### Crystals of space group Pm, calculated formation energies

Calculated values (PBEsol, VASP 6.6.1) of the formation energies are tabulated for 14 crystals of space group Pm. Mean atomic masses are taken from the formulas, not from the calculations. These results do not establish that every crystal listed can be made. Some have been described only on paper.

```
crystal       mean atomic mass (u)  formation energy (eV/atom)
HfTiW2O8                      60.2                     -2.5905
Na5In3O4                      43.6                     -1.0423
Pt8Si5Ge3                    119.9                     -0.6466
Ta3VS10                       65.3                     -0.6200
Ti2Pt2Si3Ge                   80.3                     -0.6040
Al10Sb3As2P5                  47.0                     -0.3525
Al4Ga4As5N3                   50.2                     -0.3330
Al8Sb3As2P3                   51.5                     -0.3106
Ge5SnSe6                      79.6                     -0.2683
TiMo3Ge8                      76.4                     -0.2680
Al2Ga4Sb2PN3                  54.1                     -0.2339
AlGaInSbAs2                   80.5                     -0.2000
AlIn3Sb2As2                   95.6                     -0.1476
Si6GeSn                       45.0                      0.0776
```

The mean atomic mass is of no clear help in judging the formation energy for these crystals. Of all entries, the formation energy is highest for Si6GeSn, at 0.0776 eV/atom, and lowest for HfTiW2O8, at -2.5905 eV/atom. A mean formation energy of -1.1542 eV/atom is found for the 3 crystals that contain titanium, against -0.3707 eV/atom for the rest.